This table covers 7 point defects in crystals that contain nitrogen. Their distance to the site's neighbours and change in volume per atom were calculated in UPET 0.3.1 at the PET-OMat-S level.

| crystal | crystal structure | defect | mean distance to neighbours (Å) | change in volume (%) |
|---|---|---|---|---|
| Al3PN2 | P3m1 | 8.33% C | 1.97 | 0.16 |
| AlB5N6 | R3 | C-doped, cell of 48 atoms | 1.56 | 0.73 |
| MoN | P6_3/mmc | Ti-doped, cell of 32 atoms | 2.14 | -0.48 |
| WN | WC type | 5.56% Sb | 2.42 | 2.59 |
| AlN | wurtzite | 2.78% Pb, +1% biaxial strain in the (0001) plane | 2.14 | 0.96 |
| MgGePb2N4 | I-4 | Li-doped, cell of 32 atoms | 2.12 | -0.76 |
| LiSi2N3 | Cmc2_1 | Ga-doped, cell of 36 atoms | 1.92 | 2.18 |

Of all entries, WN with 5.56% Sb has the largest change in volume per atom, at 2.59 %, and Li-doped MgGePb2N4 the smallest, at -0.76 %. Within this set, distance to the site's neighbours and change in volume per atom appear unrelated. For AlN with 2.78% Pb and Li-doped MgGePb2N4, the distance to the site's neighbours barely differs (2.14 Å, 2.12 Å), while the change in volume per atom does (0.96 %, -0.76 %).